### Computed ionisation energy and minimum direct gap of films that contain hafnium

We calculated the ionisation energy and minimum direct gap of 14 films that contain hafnium with LDA. The calculations were run in SIESTA, and the results are collected in the table below. Before these calculations, the structures had been relaxed with another method, PBEsol.

```
crystal          crystal structure    film  ionisation energy (eV)  minimum direct gap (eV)
Sr2ZrHfN4(010)                C2/m   8.3 Å                    2.27                     0.34
HfSiC2(11-20)                  R3m   8.2 Å                    3.84                     0.79
HfTiC2(10-10)                 R-3m   3.6 Å                    3.94                     0.49
RbHfAgTe3(010)              P2_1/m   8.3 Å                    4.73                     1.22
Rb2CaHfSe4(010)               C2/m   4.0 Å                    5.11                     2.45
Y2Hf2O7(010)                  C2/m   9.4 Å                    5.84                     3.72
SrHfO3(100)                   Pnma   8.6 Å                    5.96                     3.68
Sr2ZrHfO6(100)                I4/m  11.5 Å                    5.99                     3.78
HfTiSe4(110)              I4_1/amd  12.5 Å                    6.06                     0.75
HfZn2SnO6(010)              P2_1/c   8.0 Å                    6.59                     2.02
ZrHfO4(010)                     Pc  15.1 Å                    7.21                     3.44
HfO2(100)                   Pca2_1   5.2 Å                    7.61                     3.95
HfGeO4(001)                 I4_1/a   7.8 Å                    7.75                     3.84
HfSiO4(110)               I4_1/amd   9.3 Å                    8.13                     4.35
```

- The largest minimum direct gap in the table belongs to HfSiO4(110) (4.35 eV). The smallest minimum direct gap belongs to Sr2ZrHfN4(010) (0.34 eV).
- Broadly, the ionisation energy follows the minimum direct gap: a larger minimum direct gap mostly goes with a higher ionisation energy.
- One exception is Rb2CaHfSe4(010). Its minimum direct gap is larger than that of HfTiSe4(110) (2.45 eV against 0.75 eV), yet its ionisation energy is lower (5.11 eV against 6.06 eV).
- The 8 crystals that contain oxygen have a mean minimum direct gap of 3.60 eV. For the others the mean is 1.01 eV.